For 18 crystals of space group Imma, the density, formation energy and mean nearest-neighbour distance were calculated with PBE in VASP. The results are given in the following table. The mean atomic mass listed in the table is obtained from the formula and not from the calculations.

| crystal | mean atomic mass (u) | density (g/cm³) | formation energy (eV/atom) | mean nearest-neighbour distance (Å) |
|---|---|---|---|---|
| ZnSiH6 | 12.44 | 1.74 | 0.186 | 1.621 |
| LiNbFeO4 | 31.38 | 4.52 | −2.062 | 2.022 |
| CaMg | 32.19 | 1.68 | 0.018 | 3.488 |
| KTeSeO6 | 37.96 | 4.34 | −0.943 | 2.057 |
| MgGaInO4 | 38.98 | 5.38 | −1.980 | 2.044 |
| MnCoNiS4 | 42.97 | 4.69 | −0.530 | 2.210 |
| RbTeSeO6 | 43.11 | 4.88 | −0.951 | 2.062 |
| CsTeSeO6 | 48.39 | 5.38 | −0.949 | 2.071 |
| LaGaO3 | 51.33 | 6.99 | −2.678 | 2.082 |
| BaZrO3 | 55.31 | 6.04 | −3.295 | 2.282 |
| ZrSeS | 67.42 | 4.42 | −1.444 | 2.619 |
| ZrVZn | 69.18 | 6.81 | −0.099 | 2.669 |
| CoRh | 80.92 | 10.55 | 0.076 | 2.609 |
| GeSnSe4 | 84.54 | 5.39 | −0.205 | 2.636 |
| PdPbO2 | 86.40 | 9.12 | −0.826 | 2.136 |
| Ag2IBr | 105.64 | 6.49 | −0.331 | 2.944 |
| LuGaSn | 121.13 | 8.66 | −0.324 | 2.904 |
| KHg2 | 146.76 | 7.08 | −0.283 | 3.319 |

A tendency is apparent: where the mean nearest-neighbour distance is larger, the mean atomic mass is usually higher as well. One exception is CaMg, compared with PdPbO2. Although the mean nearest-neighbour distance of CaMg is larger (3.488 Å against 2.136 Å), its mean atomic mass (32.19 u) is lower than that of PdPbO2 (86.40 u). The largest mean nearest-neighbour distance in the table belongs to CaMg (3.488 Å). The smallest belongs to ZnSiH6 (1.621 Å). Going down the group for the one changing element, the mean nearest-neighbour distance increases consistently: KTeSeO6 2.057 Å, RbTeSeO6 2.062 Å, CsTeSeO6 2.071 Å.